This table holds the volume per atom and entropy at 298 K of 6 crystals that contain indium. The numbers come from PET-OMAD-S calculations run in UPET 0.3.1.

```
crystal      structure  volume per atom (Å³)  entropy at 298 K (J/(K·mol of atoms))
HfInAg2        Heusler                  18.6                                   44.8
Ga3InP4          P-43m                  21.4                                   28.7
AlGa2InAs4       I-42m                  24.1                                   34.5
LaIn3       Cu3Au type                  26.0                                   48.0
In4BiP3          I-42m                  28.0                                   37.2
AlIn3Sb4         I-42m                  33.1                                   41.7
```

Plot entropy at 298 K against volume per atom for these crystals. The points show no clear pattern. The volume per atom is largest for AlIn3Sb4 (33.1 Å³) and smallest for HfInAg2 (18.6 Å³).